# Table of Debye temperature and Young's modulus for crystals that contain lead

Below, 15 crystals that contain lead are listed together with their Debye temperature and Young's modulus. All values were obtained from calculations with LDA in SIESTA.

```
crystal,structure,elastic Debye temperature (K),Young's modulus (GPa)
LiPb,CsCl type,164,41
PtPb2,fluorite,124,44
Li2InPb,Heusler,210,54
PbTe,rock salt,192,73
Pb2TeSe,P4/mmm,200,76
Pb2TeSe,R-3m,200,76
SnPb2TeSe2,I4/mmm,212,76
Pb3TeSeS,P3m1,213,82
SrMo2PbO8,I-4,318,85
Pb3SeS2,P-3m1,231,88
LiAgPbN2,P-4m2,288,94
PbO,rock salt,263,118
Si7Pb,I-42m,430,126
SrNb2PbO6,Fm-3m,431,184
PbTiO3,cubic perovskite,518,276
```

As a rule, crystals whose Debye temperature is higher also have a higher Young's modulus. One departure is seen for SrMo2PbO8, whose Debye temperature of 318 K is higher than the 263 K of PbO, while its Young's modulus of 85 GPa is lower than the 118 GPa of PbO.